Comparing bulk modulus and elastic constant C44 across crystals that contain nitrogen

For 12 crystals that contain nitrogen, the bulk modulus and elastic constant C44 were calculated with PBEsol. The calculations were done in VASP 6.6.1. The table shows the results.

| crystal | bulk modulus (GPa) | C44 (GPa) |
|---|---|---|
| WMoN2 (P6_3/mmc) | 399 | 226.4 |
| WN2 (P6_3/mmc) | 380 | 240.8 |
| Zr2CN (P4/mmm) | 254 | 163.6 |
| B3PN2 (P3m1) | 253 | 179.9 |
| Al3InN4 (P4/mmm) | 227 | 207.9 |
| YAl4N5 (I4/m) | 221 | 147.4 |
| YScIn2N4 (I-4m2) | 179 | 117.2 |
| Y3GaN4 (R-3m) | 176 | 80.9 |
| Hf3Si3N8 (R3) | 161 | 72.8 |
| ScInN2 (P-6m2) | 158 | 97.6 |
| LaIn2N3 (P-3m1) | 152 | 62.9 |
| GaIn3N4 (P-4m2) | 145 | 88.9 |

When the bulk modulus is higher, the elastic constant C44 is usually higher too. One exception can be seen when Zr2CN is compared with Al3InN4. Zr2CN has the higher bulk modulus, 254 GPa against 227 GPa. But its elastic constant C44 is lower, 163.6 GPa against 207.9 GPa. Y3GaN4 and ScInN2 also do not follow the tendency. Of the two, Y3GaN4 has the higher bulk modulus, 176 GPa compared with 158 GPa. Its elastic constant C44, however, is lower. It is 80.9 GPa for Y3GaN4 and 97.6 GPa for ScInN2. The elastic constant C44 ranges from 62.9 GPa for LaIn2N3 to 240.8 GPa for WN2.